## Computed values of formation energy, bulk modulus and shear modulus, crystals that contain beryllium

Listed below are the formation energy, bulk modulus and shear modulus of 9 crystals that contain beryllium, as calculated with PET-OMAD-S+D3(BJ) in UPET.

\begin{tabular}{lrrr}
\hline
crystal & formation energy (eV/atom) & bulk modulus (GPa) & shear modulus (GPa) \\
\hline
Be2TeS (P-4m2) & -0.643 & 80.5 & 53 \\
Be3CdSe3S (R3m) & -0.703 & 76.5 & 34 \\
Zn2BeSeS2 (I-4m2) & -0.841 & 81.6 & 37 \\
MgBeHgS3 (P3m1) & -0.857 & 68.1 & 20 \\
Be2SeS (I-42d) & -0.972 & 88.5 & 59 \\
ZnBeS2 (Pmc2\_1) & -1.010 & 88.5 & 45 \\
BeCl2 (CdI2 type) & -1.321 & 33.5 & 16 \\
Be2BrCl3 (Cm) & -1.428 & 12.7 & 8 \\
BeCl2 (Ibam) & -1.500 & 13.0 & 7 \\
\hline
\end{tabular}

The highest formation energy in the table belongs to Be2TeS, with -0.643 eV/atom, and the lowest to BeCl2 (Ibam), with -1.500 eV/atom. In most cases, the crystal with the higher formation energy also has the higher shear modulus. This does not hold for Be3CdSe3S and Be2SeS. The formation energy of Be3CdSe3S is higher (-0.703 eV/atom against -0.972 eV/atom), but its shear modulus of 34 GPa is lower than the 59 GPa of Be2SeS. The mean formation energy is -0.838 eV/atom for the 6 crystals that contain sulfur and -1.416 eV/atom for all others.